This table gathers lattice parameter a, density and elastic constant C33 for 15 crystals of space group P-6m2 that contain carbon. All of them came from r2SCAN calculations run in the unnamed plane-wave code.

| crystal | a (Å) | density (g/cm³) | C33 (GPa) |
|---|---|---|---|
| ZrVC2 | 3.696 | 5.30 | 521.3 |
| LiIn2TlC2 | 3.568 | 7.01 | 46.9 |
| HfNbC2 | 3.143 | 9.97 | 660.1 |
| NbAlC2 | 3.106 | 5.56 | 480.3 |
| SiC | 3.070 | 3.04 | 549.1 |
| TaNb2C3 | 3.054 | 9.64 | 736.8 |
| Ta4NbC5 | 3.047 | 12.64 | 773.9 |
| TiNb3C2N2 | 3.030 | 7.37 | 630.0 |
| Mo2GeC | 3.004 | 8.88 | 495.9 |
| TiNb2CN2 | 2.972 | 7.07 | 775.0 |
| NbW2C3 | 2.953 | 12.77 | 892.3 |
| Nb2VCN2 | 2.923 | 7.42 | 825.8 |
| W2MoC3 | 2.912 | 13.31 | 955.5 |
| WMo2C3 | 2.911 | 10.99 | 926.6 |
| CrMoCN | 2.785 | 7.90 | 852.9 |

Broadly, the crystals with the larger lattice parameters a were those with the lower elastic constants C33. One exception was HfNbC2 compared with Mo2GeC. Its lattice parameter a was larger, at 3.143 Å versus 3.004 Å, but its elastic constant C33, at 660.1 GPa, was higher than the 495.9 GPa of Mo2GeC. The elastic constant C33 ranged from 46.9 GPa for LiIn2TlC2 to 955.5 GPa for W2MoC3. Among the 3 crystals that contain tungsten, the elastic constant C33 averaged 924.8 GPa, against 612.3 GPa among the rest.